Below are formation energy and maximum atomic spin moment of 15 crystals of space group Amm2 that contain boron. They come from PBEsol calculations run in VASP. No calculation was needed for the mean atomic mass. The formula gives it.

| crystal | mean atomic mass (u) | formation energy (eV/atom) | max. spin moment of an atom (μB) |
|---|---|---|---|
| CrFe2B3 | 32.7 | -0.467 | 1.614 |
| Ti3VMn4B4 | 38.1 | -0.505 | 0.213 |
| FeNiB2 | 34.0 | -0.397 | 0.946 |
| FeCoNi6B4 | 42.5 | -0.323 | 1.660 |
| Fe2Ni3IrB6 | 45.4 | -0.316 | 1.194 |
| Co4NiPt3B4 | 76.9 | -0.146 | 1.383 |
| Fe2CoNi3B6 | 34.3 | -0.387 | 1.008 |
| Fe3CoNi4B4 | 42.0 | -0.315 | 1.705 |
| Mn3FeCo4B4 | 41.6 | -0.374 | 1.503 |
| FeNi3B4 | 34.4 | -0.346 | 0.770 |
| FeCo2NiB4 | 34.5 | -0.424 | 0.459 |
| Mn3W3B4 | 76.0 | -0.452 | 1.914 |
| Co4Ni3PtB4 | 54.2 | -0.268 | 0.904 |
| FeCo3Ni4B4 | 42.6 | -0.318 | 1.909 |
| Ti5NiPb2B | 80.4 | -0.213 | 0.269 |

For the formation energy, Ti3VMn4B4 marks the low end of the table and Co4NiPt3B4 the high end. The mean atomic mass and the formation energy tend to rise together. One exception involves Mn3W3B4 and Fe3CoNi4B4. Of the two, Mn3W3B4 has the higher mean atomic mass, 76.0 u to 42.0 u. Its formation energy, at -0.452 eV/atom, is lower than the -0.315 eV/atom of Fe3CoNi4B4. For the 11 crystals that contain nickel, the mean formation energy is -0.314 eV/atom. For the rest it is -0.450 eV/atom. Co4NiPt3B4 and Mn3W3B4 have nearly the same mean atomic mass, 76.9 u and 76.0 u. Their formation energy differs clearly: -0.146 eV/atom against -0.452 eV/atom.